**Calculated change in volume per atom, distance to the site's neighbours and maximum gap near the Fermi level for point defects in crystals that contain indium**

I calculated the change in volume per atom, distance to the site's neighbours and maximum gap near the Fermi level of 21 point defects in crystals that contain indium with r2SCAN in VASP, and the results are in the table below.

| crystal | crystal structure | defect | change in volume (%) | mean distance to neighbours (Å) | max. gap near the Fermi level (eV) |
|---|---|---|---|---|---|
| ScInN2 | P3m1 | Ge-doped, cell of 36 atoms | -0.48 | 1.902 | 0.953 |
| Al2GaIn5N8 | Cm | 20% Ge | -2.32 | 1.971 | 0.796 |
| Al2Ga2InN5 | R3m | 6.67% O | 1.12 | 2.032 | 0.812 |
| InN | zinc blende | 12.5% Zr | 1.06 | 2.096 | 0.259 |
| Y3Al2InN6 | P31m | 8.33% O | 0.12 | 2.203 | 1.152 |
| ScAl2InO6 | P-3m1 | Cl-doped, cell of 40 atoms | 4.19 | 2.234 | 3.141 |
| AlInO3 | R32 | S-doped, cell of 40 atoms | 3.53 | 2.277 | 2.683 |
| Sc2InN3 | C2/m | 8.33% C | 0.97 | 2.314 | 0.650 |
| InCuO2 | P6_3/mmc | Pb-doped, cell of 32 atoms | 2.54 | 2.339 | 0.466 |
| AlInSbP | R3m | 14.3% Be | -2.08 | 2.387 | 0.547 |
| AlGa3InAs5 | Imm2 | 20% Si | -0.66 | 2.446 | 0.775 |
| Y2Sc2InN5 | R3m | Hg-doped, cell of 40 atoms | 0.69 | 2.447 | 0.946 |
| In2S3 | R-3c | Al-doped, cell of 30 atoms | -2.04 | 2.469 | 1.150 |
| Ga5In2P7 | Imm2 | 20% Hg | 2.96 | 2.523 | 0.830 |
| AlGaIn2P4 | P-4m2 | 25% Sn | 0.93 | 2.566 | 1.448 |
| GaIn3P4 | Amm2 | 25% Se | 6.91 | 2.665 | 0.377 |
| Ga2In2AsP3 | Cmm2 | Te-doped, cell of 32 atoms | 2.40 | 2.770 | 0.923 |
| Al2GaInSb4 | Cm | Mg-doped, cell of 32 atoms | -0.37 | 2.770 | 0.865 |
| AlGa2In2Sb5 | Imm2 | Cd-doped, cell of 30 atoms | 0.99 | 2.796 | 0.361 |
| InS | Pnnm | 6.25% Te | 0.82 | 2.829 | 1.167 |
| In4AsP3 | I-42m | Te-doped, cell of 32 atoms | 3.11 | 2.871 | 0.645 |

Knowing the change in volume per atom of one of these crystals doesn't tell you much about its distance to the site's neighbours. The distance to the site's neighbours ranges from 1.902 Å for Ge-doped ScInN2 to 2.871 Å for Te-doped In4AsP3. For the 7 crystals that contain nitrogen, the average distance to the site's neighbours is 2.138 Å. For all the others it is 2.567 Å.